We calculated the work function and density of states near the Fermi level of 10 films with (10-10) faces that contain nitrogen with PBE, using SIESTA, and list them in the table. All structures had been relaxed with PBEsol before the properties were calculated with a different method.

| crystal | crystal structure | film | work function (eV) | DOS within 0.2 eV of the Fermi level (states/eV per atom) |
|---|---|---|---|---|
| ZrHfN2(10-10) | R-3m | 4.6 Å | 3.409 | 0.4 |
| Zr2CN(10-10) | R-3m | 4.7 Å | 3.627 | 0.6 |
| TiMoN2(10-10) | P-3m1 | 7.4 Å | 3.960 | 0.6 |
| HfN(10-10) | NiAs type | 8.1 Å | 3.135 | 0.3 |
| NbN(10-10) | NiAs type | 10.2 Å | 3.105 | 0.5 |
| Hf3CN2(10-10) | P6_322 | 14.2 Å | 3.230 | 0.4 |
| Zr2HfCN2(10-10) | P-3m1 | 11.2 Å | 3.057 | 0.3 |
| VMoN2(10-10) | P-3m1 | 4.8 Å | 4.302 | 0.5 |
| Zr2HfN3(10-10) | P-3m1 | 11.1 Å | 3.296 | 0.4 |
| MoN(10-10) | P6_3/mmc | 7.4 Å | 4.445 | 0.6 |

On the whole, the work function is larger where the density of states near the Fermi level is higher, although the rule is not strict. Not every pair fits, however. Compared with ZrHfN2(10-10), NbN(10-10) has the higher density of states near the Fermi level, 0.5 states/eV per atom against 0.4 states/eV per atom, and still its work function of 3.105 eV is smaller than the 3.409 eV of ZrHfN2(10-10).